Using VASP with PBEsol, we calculated the elastic constant C11, lattice parameter a and minimum optical phonon frequency of 8 crystals of space group P4mm that contain nitrogen. The table summarises these values.

<table>
<tr><th>crystal</th><th>C11 (GPa)</th><th>a (Å)</th><th>min. optical phonon at Γ (cm⁻¹)</th></tr>
<tr><td>Y2ScInN4</td><td>336.0</td><td>3.35</td><td>31.17</td></tr>
<tr><td>Zr2Nb2CN</td><td>336.1</td><td>3.12</td><td>99.01</td></tr>
<tr><td>YSc2InN4</td><td>366.3</td><td>3.27</td><td>106.86</td></tr>
<tr><td>ScAl2InN4</td><td>427.5</td><td>3.10</td><td>52.95</td></tr>
<tr><td>Ti2TaWN2</td><td>435.5</td><td>3.05</td><td>78.12</td></tr>
<tr><td>ScAl2GaN4</td><td>486.4</td><td>3.00</td><td>149.09</td></tr>
<tr><td>Nb2W2CN</td><td>538.3</td><td>3.12</td><td>125.12</td></tr>
<tr><td>Nb2Cr2CN</td><td>547.0</td><td>3.04</td><td>151.49</td></tr>
</table>

Nb2Cr2CN has the highest elastic constant C11 of the table, 547.0 GPa. At the other end is Y2ScInN4, with 336.0 GPa. Crystals with a higher minimum optical phonon frequency mostly have a higher elastic constant C11 as well, although this is a tendency rather than a strict rule. Compare Zr2Nb2CN with ScAl2InN4. Although the minimum optical phonon frequency of Zr2Nb2CN (99.01 cm⁻¹) is higher than that of ScAl2InN4 (52.95 cm⁻¹), the elastic constant C11 of Zr2Nb2CN (336.1 GPa) is lower than that of ScAl2InN4 (427.5 GPa). We see the same kind of departure when comparing YSc2InN4 with Ti2TaWN2. Here YSc2InN4 has the higher minimum optical phonon frequency, 106.86 cm⁻¹ as opposed to 78.12 cm⁻¹, and yet its elastic constant C11 (366.3 GPa) is lower than that of Ti2TaWN2 (435.5 GPa). The 3 crystals that contain indium have a mean elastic constant C11 of 376.6 GPa, while the others have a mean of 468.7 GPa.